Below you will find density, mean nearest-neighbour distance and formation energy of 17 crystals that contain copper. The numbers come from MACE-MPA-0 calculations run in MACE 0.3.16. Unlike the other columns, mean atomic mass follows from the chemical formula alone.

```
crystal	structure	density (g/cm³)	mean atomic mass (u)	mean nearest-neighbour distance (Å)	formation energy (eV/atom)
NaCu4S4	P-3m1	4.3	45	2.3131	-0.383
CuSnSb2	Heusler	7.4	106	3.1409	0.316
ZrTiCu	I4mm	6.4	68	2.7396	-0.114
YInCu2O4	C2/m	5.4	49	1.9479	-1.857
GaInCuO4	R3m	6.1	45	2.0048	-1.475
Ti4CuAg	P4/mmm	6.2	60	2.7734	-0.087
LaCuO2	R-3m	5.3	59	1.9747	-2.480
CuSn4	Ccce	7.3	108	2.7899	0.025
CaCu2P2	I4/mmm	4.8	46	2.5117	-0.583
GaCoNiCu	F-43m	8.8	63	2.4827	-0.060
CdCuSnO3	Pmm2	5.2	57	2.0144	-0.972
Fe3NiCuPt	Pm	10.6	81	2.5544	0.000
Al8CoCu3	C2	4.4	39	2.4818	-0.242
InCuTe2	I-42d	5.7	108	2.6721	-0.303
AlCoNiCu	P4mm	7.3	52	2.4698	-0.131
Cu5Pt	P2/m	11.1	85	2.5652	-0.072
Al2Co2Cu	P3m1	5.9	47	2.3978	-0.175
```

In most cases a larger mean nearest-neighbour distance goes along with a higher formation energy. Compare CaCu2P2 with Al2Co2Cu: CaCu2P2 has the larger mean nearest-neighbour distance, 2.5117 Å against 2.3978 Å, and still its formation energy is lower, -0.583 eV/atom against -0.175 eV/atom. CuSnSb2 comes out on top for mean nearest-neighbour distance with 3.1409 Å, while YInCu2O4 sits at the bottom with 1.9479 Å.